We calculated the band gaps of 13 crystals of space group R3m with PBEsol, using PySCF, and list them in the table. All structures had been relaxed with r2SCAN before the properties were calculated with a different method. Unlike the other columns, the mean atomic mass is not calculated but taken from the chemical formula.

```
crystal    band gap (eV)  mean atomic mass (u)
Ga2AsP             0.845                  61.3
KNbO3              2.222                  36.0
In5Sb3As2          0.000                 108.9
ZnPbS2             0.718                  84.2
SiSn2Pb            0.000                 118.2
Sn4Se3S5           0.598                  72.7
Sn4Te3S5           0.000                  84.8
AlInSbAs           0.000                  84.6
KNbS3              0.431                  45.6
Cd5Se4S            0.412                  91.0
AlSbO3             3.014                  39.3
AlInAsP            0.686                  61.9
GaHgSbTe           0.000                 129.9
```

The band gap and the mean atomic mass largely run against each other: a larger band gap usually comes with a lower mean atomic mass. One exception is ZnPbS2, which has a larger band gap than KNbS3 (0.718 eV against 0.431 eV) but a higher mean atomic mass (84.2 u against 45.6 u). Cd5Se4S and AlInSbAs likewise break the trend: Cd5Se4S has the larger band gap (0.412 eV against 0.000 eV), yet its mean atomic mass of 91.0 u is higher than the 84.6 u found for AlInSbAs. The calculations treat all candidates alike, but they do not show whether each can be made, and some of these crystals are purely hypothetical.